A table of maximum gap near the Fermi level and maximum atomic spin moment for point defects in crystals that contain magnesium

Take 7 point defects in crystals that contain magnesium. Their maximum gap near the Fermi level and maximum atomic spin moment were worked out with HISS in the unnamed code, and that is what the table shows. The crystal structures were relaxed beforehand with r2SCAN, and these calculations start from those structures.

| crystal | crystal structure | defect | max. gap near the Fermi level (eV) | max. spin moment of an atom (μB) |
|---|---|---|---|---|
| Ba3MgTaNbO9 | P3m1 | Nb interstitial, cell of 31 atoms | 2.556 | 1.449 |
| Mg2InCuS4 | I-42m | Bi-doped, cell of 32 atoms | 0.904 | 0.276 |
| Mg3BN3 | P4/mmm | Mg vacancy (5-fold site), cell of 55 atoms | 1.778 | 0.404 |
| Mg3Cd3Te2S4 | Pm | Mg vacancy (site 1 of 3), cell of 23 atoms | 1.810 | 0.459 |
| Mg2InAgS4 | I-42m | 5% Bi | 1.443 | 0.327 |
| MgCN2 | R-3m | far pair of Ge dopants, cell of 64 atoms | 1.772 | 0.097 |
| MgSiN2 | Pna2_1 | B-doped, cell of 32 atoms | 4.743 | 0.459 |

The maximum atomic spin moment and the maximum gap near the Fermi level go the same way on the whole, in that the larger the one, the larger the other, as a rule rather than without fail. The tendency does not hold for every pair. The Nb interstitial in Ba3MgTaNbO9 has the larger maximum atomic spin moment (1.449 μB against 0.459 μB for B-doped MgSiN2), yet its maximum gap near the Fermi level of 2.556 eV is smaller than that of B-doped MgSiN2, at 4.743 eV. The Nb interstitial in Ba3MgTaNbO9 comes out with the largest maximum atomic spin moment in the table, 1.449 μB, while MgCN2 (far pair of Ge dopants) has the smallest, 0.097 μB.